## Point defects in crystals that contain gallium: calculated distance to the site's neighbours and change in volume per atom

The following values of distance to the site's neighbours and change in volume per atom were obtained from PBEsol calculations in VASP 6.6.1 for 12 point defects in crystals that contain gallium.

```
crystal,crystal structure,defect,mean distance to neighbours (Å),change in volume (%)
GaInN2,R3m,12.5% S,2.37,7.79
Sc3GaIn2N6,P3m1,"Ge-doped, cell of 36 atoms",2.08,-1.42
AlGa3SbAs3,Amm2,"Pb-doped, cell of 32 atoms",2.78,2.66
Ga5Sb2AsP2,R3m,20% Zn,2.56,-2.06
GaIn5N6,P3m1,"Ti-doped, cell of 36 atoms",1.94,-0.96
GaCuSe2,I-42d,"In-doped, cell of 32 atoms",2.59,1.45
Ga5As4P,R3m,"Sn-doped, cell of 30 atoms",2.56,1.67
AlGa5N6,P3m1,5.56% Si,2.26,4.25
Ga3AlN4,Pm,"Mn-doped, cell of 32 atoms",1.96,0.64
GaIn2Sb2As,P3m1,"Se-doped, cell of 36 atoms",2.70,-0.33
Al2GaBP3N,Amm2,"C-doped, cell of 32 atoms",1.96,0.15
Ga4InN5,I-4,"Se-doped, cell of 30 atoms",2.38,6.03
```

The change in volume per atom and the distance to the site's neighbours show no clear relation in this table. Averaged over the 7 crystals that contain nitrogen, the distance to the site's neighbours is 2.14 Å. For the remaining crystals the mean is 2.64 Å. Of all crystals listed, Pb-doped AlGa3SbAs3 has the largest distance to the site's neighbours (2.78 Å), while Ti-doped GaIn5N6 has the smallest (1.94 Å).